The values in the table were not taken from experiment but calculated with PBEsol in ABINIT: they gave the band gaps of 18 crystals that contain germanium. We took the crystal structures as previously relaxed with PBE. Unlike the other columns, the mean atomic mass was not calculated but taken from the chemical formula.

```
crystal       structure  band gap (eV)  mean atomic mass (u)
YScSiGeO7            P1          4.423                    32
ZrHfTiGeO8          I-4          3.167                    43
ZnCdGe2O6            R3          1.646                    42
Ge3SnO8            C2/m          0.813                    39
SiGe        zinc blende          0.522                    50
Si5Ge              P3m1          0.451                    36
Si5Ge3            P-43m          0.436                    45
SiGe                 Cm          0.430                    50
SiGe           wurtzite          0.293                    50
TiGe        zinc blende          0.210                    60
Si3Ge5            P-43m          0.171                    56
Si3Ge4Sn           Amm2          0.000                    62
TaGe          NiAs type          0.000                   127
TiGe          NiAs type          0.000                    60
Ti3VSi3Ge            Pm          0.000                    44
Ge2SeS             R-3m          0.000                    64
Ge3Sn              P3m1          0.000                    84
Zr4AlGeC2         P-6m2          0.000                    61
```

Averaged over the 4 crystals that contain oxygen, the band gap was 2.512 eV. The remaining crystals averaged 0.179 eV. The table showed a tendency for the mean atomic mass to be lower in crystals whose band gap was larger. For TiGe (zinc blende) compared with Ti3VSi3Ge, the tendency was reversed. The band gap was 0.210 eV against 0.000 eV, while the mean atomic mass was 60 u against 44 u, so TiGe (zinc blende) had the larger band gap and still the higher mean atomic mass.

Calculations with PBEsol usually give band gaps that are smaller than those found by measurement.